### Distance to the site's neighbours, change in volume per atom and substitution energy of point defects in crystals that contain tin: calculated values

This table contains 8 point defects in crystals that contain tin. For each, the distance to the site's neighbours, change in volume per atom and substitution energy were calculated with PBEsol in the unnamed plane-wave code.

| crystal | crystal structure | defect | mean distance to neighbours (Å) | change in volume (%) | substitution energy (eV) |
|---|---|---|---|---|---|
| FeAg2SnS4 | Fmm2 | Al-doped, cell of 32 atoms | 2.2813 | -1.675 | -1.5 |
| Cu5AgSn2 | Pmm2 | Li-doped, cell of 32 atoms | 2.7912 | -0.801 | -0.7 |
| SiSn | Cm | N-doped, cell of 32 atoms | 2.2218 | -5.325 | 0.0 |
| Nb2FePtSn2 | I-42d | P-doped, cell of 24 atoms | 2.7632 | -1.925 | 0.1 |
| Ga3Sn | Cm | Cd-doped, cell of 32 atoms | 2.8762 | 0.826 | 0.2 |
| Ge15Sn | P3m1 | As-doped, cell of 48 atoms | 2.5172 | 0.295 | 0.5 |
| TiSnS4 | Imma | Sb-doped, cell of 36 atoms | 2.5662 | 0.279 | 0.5 |
| Ca2SnO4 | Pbam | P-doped, cell of 28 atoms | 2.5924 | 5.343 | 6.1 |

Ordering the crystals by substitution energy shows that the change in volume per atom is generally larger where the substitution energy is higher. N-doped SiSn and Al-doped FeAg2SnS4 depart from this tendency. The substitution energy of N-doped SiSn is higher (0.0 eV against -1.5 eV), but its change in volume per atom is smaller (-5.325 % against -1.675 %). The substitution energy is highest for P-doped Ca2SnO4, at 6.1 eV, and lowest for Al-doped FeAg2SnS4, at -1.5 eV.